## Films with (110) faces that contain nitrogen: mean nearest-neighbour distance, electron affinity and band gap

The table below lists mean nearest-neighbour distance, electron affinity and band gap for 13 films with (110) faces that contain nitrogen. All values were calculated with r2SCAN in the unnamed plane-wave code.

| crystal | crystal structure | film | mean nearest-neighbour distance (Å) | electron affinity (eV) | band gap (eV) |
|---|---|---|---|---|---|
| Ba3ZnN2O(110) | P4/mmm | 5.7 Å | 2.236 | 1.21 | 0.9 |
| BN(110) | zinc blende | 7.6 Å | 1.510 | 3.77 | 3.0 |
| La2SeNF(110) | C2/m | 15.1 Å | 2.459 | 2.02 | 2.4 |
| GaN(110) | zinc blende | 4.9 Å | 1.871 | 4.13 | 1.6 |
| AlN(110) | zinc blende | 12.4 Å | 1.854 | 2.57 | 3.2 |
| ScInN2(110) | P4/mmm | 9.1 Å | 2.225 | 3.50 | 0.4 |
| LiGe2N3(110) | Cmc2_1 | 14.3 Å | 1.842 | 2.91 | 3.0 |
| ScN(110) | zinc blende | 5.1 Å | 2.036 | 2.10 | 1.5 |
| ZnCN2(110) | I-42d | 15.5 Å | 1.401 | 2.89 | 3.4 |
| ScAlN2(110) | P4/mmm | 8.6 Å | 2.065 | 1.89 | 1.8 |
| YSc2N3(110) | I4/mmm | 9.3 Å | 2.218 | 2.86 | 0.4 |
| Si2N2O(110) | Cmc2_1 | 9.4 Å | 1.646 | 2.67 | 4.2 |
| YScInN3(110) | I4mm | 9.4 Å | 2.247 | 2.57 | 1.2 |

Split the table by whether the crystals contain scandium. The 5 that do average 1.1 eV in band gap, the others 2.7 eV. Crystals with a larger band gap mostly have a smaller mean nearest-neighbour distance. It is a tendency, not a strict rule. La2SeNF(110) and YSc2N3(110) go against this. La2SeNF(110) has the larger band gap, 2.4 eV against 0.4 eV. Yet its mean nearest-neighbour distance is larger, 2.459 Å against 2.218 Å. YScInN3(110) and ScInN2(110) also go against the tendency. With 1.2 eV against 0.4 eV, YScInN3(110) has the larger band gap. Its mean nearest-neighbour distance of 2.247 Å is still larger than the 2.225 Å of ScInN2(110).